Using GPAW 26.7.0 at the PBE level, we calculated the mean nearest-neighbour distance, ionisation energy and band gap of 11 films with (001) faces that contain sulfur. The results are tabulated below.

| crystal | crystal structure | film | mean nearest-neighbour distance (Å) | ionisation energy (eV) | band gap (eV) |
|---|---|---|---|---|---|
| TiS2(001) | Fd-3m | 4.8 Å | 2.30 | 6.028 | 0.750 |
| CdSbS2Cl(001) | Pnma | 12.8 Å | 2.51 | 5.451 | 0.908 |
| Mg2TeS(001) | – | 12 Å, S at the surface | 2.62 | 4.692 | 1.109 |
| Ti3S2O4(001) | – | 7 Å, S at the surface | 2.02 | 6.861 | 1.116 |
| PbS(001) | rock salt | 18.0 Å | 2.78 | 4.473 | 1.120 |
| SnS2(001) | Fd-3m | 5.3 Å | 2.49 | 5.938 | 1.146 |
| BiS2(001) | C2/m | 13.2 Å | 2.42 | 5.062 | 1.196 |
| SrPbS2(001) | – | 12 Å, Pb at the surface | 2.86 | 4.692 | 1.415 |
| Ge5S2O8(001) | – | 9 Å, S at the surface | 1.82 | 6.941 | 1.497 |
| CsGaS2(001) | C2/c | 13.8 Å | 2.62 | 5.243 | 2.649 |
| MgS(001) | rock salt | 15.5 Å | 2.58 | 5.502 | 2.798 |

The ionisation energy ranges from 4.473 eV for PbS(001) to 6.941 eV for Ge5S2O8(001). There is a broad tendency for a larger mean nearest-neighbour distance to go with a lower ionisation energy. The tendency does not hold for MgS(001) and BiS2(001). The mean nearest-neighbour distance is 2.58 Å for MgS(001) and 2.42 Å for BiS2(001), while the ionisation energy is 5.502 eV and 5.062 eV respectively, so the ionisation energy of MgS(001) is higher.